**Computed maximum zone-centre phonon frequency without LO shift and mean nearest-neighbour distance across crystals that contain germanium**

We report the maximum zone-centre phonon frequency without LO shift and mean nearest-neighbour distance of 8 crystals that contain germanium, calculated at the PBE+D3(BJ) level with CP2K.

| crystal | max. phonon at Γ, no LO shift (cm⁻¹) | mean nearest-neighbour distance (Å) |
|---|---|---|
| Li2GePbTe4 (I-4) | 359.81 | 2.72 |
| SiGeSn2 (P-4m2) | 322.05 | 2.63 |
| SiGe3 (P3m1) | 397.39 | 2.43 |
| GeS2 (P4_2/nmc) | 452.02 | 2.26 |
| Si4GeC3 (P-43m) | 658.28 | 1.99 |
| GeSnO4 (I-4m2) | 753.16 | 1.95 |
| ZnGeN2 (R3m) | 738.70 | 1.89 |
| SiGeO4 (Cmmm) | 860.89 | 1.82 |

Among these crystals, Li2GePbTe4 has the largest mean nearest-neighbour distance (2.72 Å) and SiGeO4 the smallest (1.82 Å). The maximum zone-centre phonon frequency without LO shift and the mean nearest-neighbour distance broadly move in opposite directions: where the maximum zone-centre phonon frequency without LO shift is higher, the mean nearest-neighbour distance is mostly smaller. For Li2GePbTe4 and SiGeSn2 the pattern is reversed: Li2GePbTe4 leads in maximum zone-centre phonon frequency without LO shift (359.81 cm⁻¹ against 322.05 cm⁻¹), yet its mean nearest-neighbour distance is larger (2.72 Å against 2.63 Å).